The following 11 crystals of two elements are listed with their Poisson's ratio, formation energy and mean nearest-neighbour distance, as calculated with LAK in the program VASP.

```
crystal  structure  Poisson's ratio  formation energy (eV/atom)  mean nearest-neighbour distance (Å)
TiO2      fluorite             0.32                      −3.139                                2.095
NaCl     rock salt             0.23                      −2.177                                2.801
ScN      rock salt             0.19                      −2.111                                2.265
Mg3As2       P-3m1             0.32                      −0.620                                2.673
AlNi     CsCl type             0.28                      −0.615                                2.505
InP       wurtzite             0.31                      −0.468                                2.588
Mg3Sb2       P-3m1             0.34                      −0.319                                2.910
FeSi         P2_13             0.22                       0.033                                2.273
InN      rock salt             0.26                       0.036                                2.354
FeSi     CsCl type             0.30                       0.049                                2.377
GeTe     NiAs type             0.22                       0.171                                3.078
```

In this table, the formation energy and the Poisson's ratio show no clear relation to each other. Among these crystals, the Poisson's ratio is highest for Mg3Sb2 and lowest for ScN, at 0.34 and 0.19 respectively.